# Calculated band gap, ionisation energy and electron affinity for films that contain aluminium

Calculated band gap, ionisation energy and electron affinity for 12 films that contain aluminium. Method PBEsol, program GPAW 26.7.0.

| crystal | crystal structure | film | band gap (eV) | ionisation energy (eV) | electron affinity (eV) |
|---|---|---|---|---|---|
| LiAlH4(110) | P-43m | 5.7 Å | 4.4 | 7.0 | 2.60 |
| LiAlS2(11-20) | R3m | 5.6 Å | 2.0 | 6.2 | 4.18 |
| Al2AsP(11-20) | P3m1 | 9.8 Å | 1.6 | 5.6 | 4.00 |
| AlInP2(110) | I-42d | 8.0 Å | 1.4 | 5.6 | 4.17 |
| InAlN2(100) | Pna2_1 | 11.4 Å | 1.0 | 5.4 | 4.36 |
| AlInAsP(010) | Pm | 10.2 Å | 0.8 | 5.3 | 4.46 |
| Al2GaAs3(100) | I-4m2 | 10.1 Å | 0.7 | 5.2 | 4.54 |
| GaAlAs2(110) | I-42d | 14.0 Å | 0.7 | 5.1 | 4.43 |
| AlGa2As3(010) | Cm | 6.0 Å | 0.2 | 5.1 | 4.91 |
| Al2BP3(100) | I-4m2 | 7.2 Å | 0.2 | 5.1 | 4.94 |
| AlSb(110) | – | 13 Å, Sb at the surface | 0.6 | 4.9 | 4.29 |
| Sc2AlN3(001) | Immm | 9.2 Å | 0.8 | 3.3 | 2.47 |

Of all entries, LiAlH4(110) has the highest ionisation energy and Sc2AlN3(001) the lowest (7.0 eV and 3.3 eV). Where the ionisation energy is higher, the band gap is mostly larger too. AlGa2As3(010) and Sc2AlN3(001) go against the trend. Ionisation energy: 5.1 eV and 3.3 eV. Band gap: 0.2 eV and 0.8 eV, so the band gap of AlGa2As3(010) is smaller.